**Volume per atom and elastic constant C33 of crystals that contain indium, calculated values**

The following table reports calculated volume per atom and elastic constant C33 for 8 crystals that contain indium. The calculations were made with MACE-MPA-0, and MACE was used throughout.

| crystal | structure | volume per atom (Å³) | C33 (GPa) |
|---|---|---|---|
| Cs2LiInI6 | P4/mmm | 45.7 | 9.95 |
| In5Sn | R32 | 27.4 | 46.56 |
| AlIn2AsP2 | I-4m2 | 25.3 | 100.07 |
| GaInAg2S4 | I-42m | 23.7 | 76.20 |
| InCd2Ag4Pd | R-3m | 18.9 | 124.55 |
| InAuPd3Sn | P3m1 | 17.7 | 175.83 |
| La2LuInO6 | R3 | 15.5 | 154.27 |
| LiMg6InO8 | P4/mmm | 10.1 | 236.13 |

Taken as a whole, the table shows a smaller volume per atom for crystals whose elastic constant C33 is higher. The tendency does not hold for AlIn2AsP2 and GaInAg2S4. With an elastic constant C33 of 100.07 GPa, AlIn2AsP2 lies above GaInAg2S4 at 76.20 GPa, yet the volume per atom of AlIn2AsP2 is larger, with 25.3 Å³ against 23.7 Å³. The highest elastic constant C33 in the table belongs to LiMg6InO8 (236.13 GPa). The lowest is that of Cs2LiInI6 (9.95 GPa).